Band gap, volume per atom and density computed for a set of crystals that contain tantalum

For 11 crystals that contain tantalum, the band gap, volume per atom and density were calculated with BLYP using SIESTA 5.4.2, and the results are given below. The column for mean atomic mass was derived from the chemical formula, not calculated.

```
crystal      structure  mean atomic mass (u)  band gap (eV)  volume per atom (Å³)  density (g/cm³)
TaAl3             Imm2                    65           0.00                17.186            6.326
TaPb2BiO6       P4/mmm                    90           0.00                16.469            9.078
KTaO3              R-3                    54           4.40                16.199            5.495
Ta2Ru3MoSi3       Amm2                    94           0.00                15.311           10.187
NaLiTaNbO6          C2                    40           3.65                13.819            4.804
K2TaNbO6           R3m                    45           2.21                13.638            5.455
NaTaO3          P4/mbm                    50           2.16                12.528            6.678
TaNb4VN6           P-6                    57           0.00                11.693            8.137
Ta4NbVN6            P3                    79           0.00                11.645           11.309
TaN            WC type                    97           0.00                11.273           14.359
TaMoN2           P-6m2                    76           0.00                10.978           11.531
```

The highest density was found for TaN, at 14.359 g/cm³. The lowest density belonged to NaLiTaNbO6, at 4.804 g/cm³. As a tendency, the density was higher for crystals with a higher mean atomic mass. TaPb2BiO6 was an exception when compared with TaMoN2. Its mean atomic mass was higher, 90 u against 76 u, and yet its density was lower, 9.078 g/cm³ against 11.531 g/cm³. For TaPb2BiO6 the atoms were heavier on average than for TaMoN2, but they took up more room (16.469 Å³ against 10.978 Å³), and this made TaPb2BiO6 the less dense one. Of the entries, 4 contain nitrogen. Their mean density was 11.334 g/cm³, compared with 6.860 g/cm³ for the others.

BLYP usually underestimates band gaps compared with measured ones.